### Films that contain germanium: surface energy and mean nearest-neighbour distance

Using MACE at the MACE-MPA-0 level, we calculated the surface energy and mean nearest-neighbour distance of 11 films that contain germanium. The values are listed below.

```
crystal             crystal structure   film  surface energy (J/m²)  mean nearest-neighbour distance (Å)
Ge2Sb2Te5(010)                     Cm  9.2 Å                  0.142                               2.8197
Ge3Sn2Te4Se(11-20)                R3m  8.5 Å                  0.201                               2.7959
Ga2GeTe(11-20)                    R3m  8.3 Å                  0.430                               2.5303
BeGeAsP(11-20)                    R3m  5.7 Å                  0.633                               2.2284
ZrPtGe2(100)                   Pmn2_1  6.2 Å                  1.207                               2.6209
FeGe(001)                       P2_13  4.6 Å                  1.325                               2.4344
MnAlGe(100)                    P4/nmm  9.7 Å                  1.423                               2.4831
IrGe(010)                        Pnma  7.1 Å                  1.434                               2.4138
TaWSi2Ge2(010)                   Amm2  9.3 Å                  1.464                               2.6056
ZrGe(010)                        Pnma  7.9 Å                  1.501                               2.6674
HfTiSi2Ge2(110)                  F222  8.7 Å                  1.817                               2.5803
```

In this table there is no clear relation between the surface energy and the mean nearest-neighbour distance. The highest surface energy here is that of HfTiSi2Ge2(110), 1.817 J/m², and the lowest is found for Ge2Sb2Te5(010), 0.142 J/m². The 3 crystals that contain tellurium have a mean surface energy of 0.258 J/m², compared with 1.351 J/m² for the others.